Below are 10 crystals of space group P3m1. Their minimum optical phonon frequency, formation energy and maximum zone-centre phonon frequency without LO shift were computed at the PET-OMAD-S level with UPET 0.3.1. The calculations do not produce the mean atomic mass. That value is fixed by the composition of each crystal.

| crystal | mean atomic mass (u) | min. optical phonon at Γ (cm⁻¹) | formation energy (eV/atom) | max. phonon at Γ, no LO shift (cm⁻¹) |
|---|---|---|---|---|
| Ti3Ta2 | 101.10 | 21.0 | 0.097 | 244.4 |
| AuGe2SbTe5 | 122.44 | 25.3 | -0.077 | 168.3 |
| WMoC | 97.27 | 145.6 | -0.080 | 638.8 |
| ZrSiGeC | 50.99 | 126.4 | -0.108 | 631.7 |
| ZrSi4C5 | 26.36 | -34.4 | -0.110 | 878.4 |
| AlInAs2 | 72.91 | 51.1 | -0.115 | 335.1 |
| CdSiN2 | 42.13 | 118.7 | -0.238 | 1064.2 |
| Al2CS | 24.51 | 152.2 | -0.447 | 724.1 |
| Y2AlInN4 | 46.96 | 51.7 | -1.046 | 737.3 |
| HfTa2CN2 | 96.74 | 93.0 | -1.198 | 664.0 |

Next we compare the mean atomic mass with the maximum zone-centre phonon frequency without LO shift. Crystals with a higher mean atomic mass mostly have a lower maximum zone-centre phonon frequency without LO shift. An example against the trend is WMoC compared with AlInAs2. With 97.27 u against 72.91 u, WMoC has the higher mean atomic mass. Its maximum zone-centre phonon frequency without LO shift, however, is higher: 638.8 cm⁻¹ against 335.1 cm⁻¹. The maximum zone-centre phonon frequency without LO shift ranges from 168.3 cm⁻¹ for AuGe2SbTe5 to 1064.2 cm⁻¹ for CdSiN2. So CdSiN2 has the highest value, and AuGe2SbTe5 has the lowest. Look at the signs of the phonon frequencies in the table. A negative value marks an imaginary frequency. Such a frequency tells us that this form of the structure is not stable.